Here are the calculated minimum optical phonon frequency, Debye temperature, Young's modulus and mean nearest-neighbour distance for 14 crystals that contain calcium, obtained with PET-OMat-S in UPET.

```
crystal      structure  min. optical phonon at Γ (cm⁻¹)  elastic Debye temperature (K)  Young's modulus (GPa)  mean nearest-neighbour distance (Å)
Ca2TiRuO6       P4/mmm                          −189.28                          606.9                  205.5                                 2.10
CaHfPN             R3m                           116.23                          414.1                  168.2                                 2.45
CaPd2      cubic Laves                            64.43                          276.1                   94.7                                 2.89
CaTi2PbO6         Pmm2                            75.92                          363.3                   93.4                                 1.97
BaCaMg4P4         P2/m                            92.78                          417.7                   90.1                                 2.70
CaFeSbF         P4/nmm                            69.01                          282.6                   72.6                                 2.47
CaTiCuH6         F-43m                          −280.93                          454.6                   64.1                                 1.88
Ca2AuGe           Amm2                            76.93                          230.2                   60.8                                 3.01
Ca3Te2Se         P-6m2                            55.35                          246.8                   56.1                                 3.12
Ca2PBr            R-3m                            65.44                          293.1                   51.5                                 2.93
CaMg2Bi2         P-3m1                            52.29                          203.4                   50.9                                 3.03
BaCaH4          Pmn2_1                            60.62                          327.2                   49.3                                 2.41
CaCu4Sb12         Im-3                           −52.02                          168.6                   40.6                                 2.75
CaGa2Te4          Cccm                            26.56                          165.8                   32.6                                 2.77
```

There is a tendency for the Young's modulus to be higher in crystals whose Debye temperature is higher. Compare CaTiCuH6 with CaPd2: Debye temperature 454.6 K against 276.1 K, Young's modulus 64.1 GPa against 94.7 GPa. The Debye temperature of CaTiCuH6 is higher, and still its Young's modulus is lower.

The same kind of exception occurs for BaCaH4 and Ca2AuGe. Although BaCaH4 has the higher Debye temperature of the two (327.2 K against 230.2 K), its Young's modulus is lower: 49.3 GPa against 60.8 GPa. The 3 crystals that contain titanium have a mean Young's modulus of 121.0 GPa. For the others the mean is 69.8 GPa. The Young's modulus is highest for Ca2TiRuO6 (205.5 GPa) and lowest for CaGa2Te4 (32.6 GPa). For CaHfPN and BaCaMg4P4, the Debye temperature hardly differs (414.1 K, 417.7 K), while the Young's modulus does (168.2 GPa, 90.1 GPa). Read any negative phonon frequency in the table as imaginary. An imaginary frequency means the structure is not stable in this form.